Distance to the site's neighbours and change in volume per atom of point defects in crystals that contain silicon

The table lists the distance to the site's neighbours and change in volume per atom of 13 point defects in crystals that contain silicon. All values were calculated with LDA in VASP 6.6.1.

```
crystal    crystal structure                                                               defect  mean distance to neighbours (Å)  change in volume (%)
LaTi3Si4                  Pm                                                               25% Sb                            2.860                  6.90
NiSi2               fluorite                                           Au-doped, cell of 24 atoms                            2.495                  4.77
Si3N4                   P31c                                            S-doped, cell of 28 atoms                            2.084                  4.21
Co3NiSi8                Pmmm                                           Zn-doped, cell of 24 atoms                            2.422                  2.65
SiO2                  rutile                                                              12.5% N                            1.793                  1.65
TiSiN2O                 P2_1                                                             16.7% Sc                            2.026                  1.58
Hf2SiSnO8              I-4m2                                           Bi-doped, cell of 48 atoms                            2.046                  1.31
Ta2Si                 I4/mcm                                           As-doped, cell of 24 atoms                            2.622                  0.47
HfSiO4              I4_1/amd                                           Zr-doped, cell of 36 atoms                            2.176                  0.37
Si2Ge                   P3m1                                           Ga-doped, cell of 36 atoms                            2.379                 -0.08
Si3Sn                  P-4m2                                                               10% In                            2.528                 -0.09
SiGe2Sn                P-4m2                                           In-doped, cell of 32 atoms                            2.564                 -0.26
Si2GeSn                P-4m2  As-doped, +2.4% biaxial strain in the (001) plane, cell of 32 atoms                            2.477                 -0.37
```

LaTi3Si4 with 25% Sb has the largest distance to the site's neighbours, at 2.860 Å, and SiO2 with 12.5% N the smallest, at 1.793 Å. The change in volume per atom shows no clear trend with the distance to the site's neighbours.